# Surface energy, density of states near the Fermi level and work function: calculated values for films that contain chlorine

The 7 films that contain chlorine in this table are compared by surface energy, density of states near the Fermi level and work function. The calculations used PBEsol and were run in GPAW.

```
crystal         crystal structure    film  surface energy (J/m²)  DOS within 0.2 eV of the Fermi level (states/eV per atom)  work function (eV)
Rb2SbCl6(111)               Fm-3m  11.7 Å                  0.059                                                      0.360                5.21
LiAuAsCl(010)                Pmmn  11.9 Å                  0.485                                                      0.230                4.84
Rb2WCl6(111)                Fm-3m  11.4 Å                  0.080                                                      1.224                4.00
LuScPCl(11-20)                R3m   5.7 Å                  1.138                                                      0.655                3.11
YZrHCl(11-20)                 R3m   3.5 Å                  1.060                                                      1.063                3.02
LuYPCl(11-20)                 R3m   5.9 Å                  1.120                                                      0.649                3.07
Cs2IrCl6(111)               Fm-3m  17.5 Å                  0.079                                                      0.761                5.62
```

Crystals with a larger work function tend to have a lower surface energy. The tendency does not hold for LuScPCl(11-20) and YZrHCl(11-20). The work function of LuScPCl(11-20), 3.11 eV, is larger than that of YZrHCl(11-20), 3.02 eV, but its surface energy, 1.138 J/m², is higher than the 1.060 J/m² of YZrHCl(11-20). Of the crystals listed, Cs2IrCl6(111) has the largest work function, 5.62 eV, and YZrHCl(11-20) has the smallest, 3.02 eV.